A table of volume per atom and density for crystals that contain phosphorus

We calculated the volume per atom and density of 20 crystals that contain phosphorus with PBE, using VASP 6.6.1, and collected the results in the table below. Mean atomic masses were taken from the formulas rather than calculated.

```
crystal,structure,volume per atom (Å³),density (g/cm³),mean atomic mass (u)
AlB3P4,I-43m,11.55,3.29,23
AlB3P4,P-43m,13.94,2.73,23
Al3BP2,P-6m2,24.94,1.71,26
Si5P,P6/mmm,16.32,2.91,29
Si3P4,P6_3/m,21.75,2.27,30
AlP5,F-43m,15.18,3.31,30
AlP7,P-43m,20.08,2.52,30
KP5,P6/mmm,18.93,2.84,32
FeP3,Cu3Au type,13.19,4.68,37
RuP7,Fm-3m,14.25,4.63,40
K6SbP,Fm-3m,72.06,1.12,48
GaP,Cm,20.86,4.01,50
Ge2SnP2,I4/mmm,29.86,3.62,65
GaIn3P4,Cmmm,20.23,5.52,67
Y2P,I4_1/amd,27.93,4.14,70
Sr3P,Cu3Au type,33.73,3.62,73
Cd2P,antifluorite,23.67,5.98,85
Ba3AlP,Pm-3m,47.59,3.28,94
CdHgP,P4_2/mmc,25.92,7.34,115
BiP,Cmcm,26.29,7.58,120
```

There is a clear tendency here. Where the density is higher, the mean atomic mass is usually higher too. AlB3P4 (I-43m) and K6SbP go against this. AlB3P4 (I-43m) has the higher density (3.29 g/cm³ against 1.12 g/cm³), yet its mean atomic mass is lower (23 u against 48 u). Why is K6SbP less dense than AlB3P4 (I-43m) when its atoms are heavier? Each atom in K6SbP occupies 72.06 Å³, against 11.55 Å³ in AlB3P4 (I-43m), and that outweighs the extra mass.

Measured volumes are usually a bit smaller than those from PBE, so its densities run slightly low.